A data brief on crystals of three elements: bulk modulus, longitudinal speed of sound and mean nearest-neighbour distance

The table below gives the bulk modulus, longitudinal speed of sound and mean nearest-neighbour distance of 8 crystals of three elements, calculated with r2SCAN in the unnamed plane-wave code.

| crystal | structure | bulk modulus (GPa) | longitudinal speed of sound (km/s) | mean nearest-neighbour distance (Å) |
|---|---|---|---|---|
| RbMnF3 | cubic perovskite | 71.8 | 5.2 | 2.2876 |
| MgGe2O5 | Cmcm | 187.8 | 7.8 | 1.8575 |
| CdPbS2 | C2/m | 64.8 | 3.9 | 2.7152 |
| Cd2SO | P4/mmm | 102.5 | 4.9 | 2.5171 |
| Cr4AlGa | P4/nmm | 204.7 | 7.2 | 2.4439 |
| YGaO3 | R32 | 179.6 | 6.9 | 2.0619 |
| Ga4PN3 | P-43m | 153.1 | 7.1 | 2.0335 |
| TiAlIr2 | P4/mmm | 247.5 | 5.5 | 2.6613 |

Crystals with a larger mean nearest-neighbour distance tend to have a lower longitudinal speed of sound. Compare Cr4AlGa with YGaO3: the mean nearest-neighbour distance is 2.4439 Å for Cr4AlGa and 2.0619 Å for YGaO3, so Cr4AlGa has the larger mean nearest-neighbour distance. Its longitudinal speed of sound, however, is higher, 7.2 km/s against 6.9 km/s. At 2.7152 Å, the mean nearest-neighbour distance of CdPbS2 is the largest in the set. At the other end is MgGe2O5, with 1.8575 Å.